Computed Young's modulus, maximum zone-centre phonon frequency without LO shift and Poisson's ratio of crystals that contain hafnium

The following table presents the Young's modulus, maximum zone-centre phonon frequency without LO shift and Poisson's ratio of 10 crystals that contain hafnium, as calculated with SevenNet-l3i5 using SevenNet. Of the quantities listed, the mean atomic mass alone is taken from the formula and not from the calculations.

```
crystal	Young's modulus (GPa)	max. phonon at Γ, no LO shift (cm⁻¹)	Poisson's ratio	mean atomic mass (u)
Hf2NbVN4 (C2/m)	284.70	570	0.31	70
HfGa6W (C2/m)	57.60	197	0.41	98
La2Hf2O7 (Cmc2_1)	143.92	752	0.29	68
HfTi3Si8 (C222)	168.45	420	0.32	46
ZrHfNb2VN5 (Imm2)	202.06	577	0.37	58
HfTiMo2 (P2/m)	75.42	240	0.42	105
Hf4ZnPt (C2/m)	81.26	161	0.40	162
SrCaHf2O6 (Amm2)	215.99	757	0.25	58
HfNiIrSi2 (Cccm)	145.54	515	0.38	97
HfCrCN (R3m)	166.43	626	0.38	64
```

As a rule, though with some deviations, the crystals whose Young's modulus is higher are those whose Poisson's ratio is lower. One deviation concerns ZrHfNb2VN5 and La2Hf2O7. The Young's modulus is higher for ZrHfNb2VN5, at 202.06 GPa against 143.92 GPa, but the Poisson's ratio of ZrHfNb2VN5, 0.37, is higher than that of La2Hf2O7, 0.29. Of all the entries, Hf2NbVN4 shows the highest Young's modulus (284.70 GPa), while HfGa6W shows the lowest Young's modulus (57.60 GPa).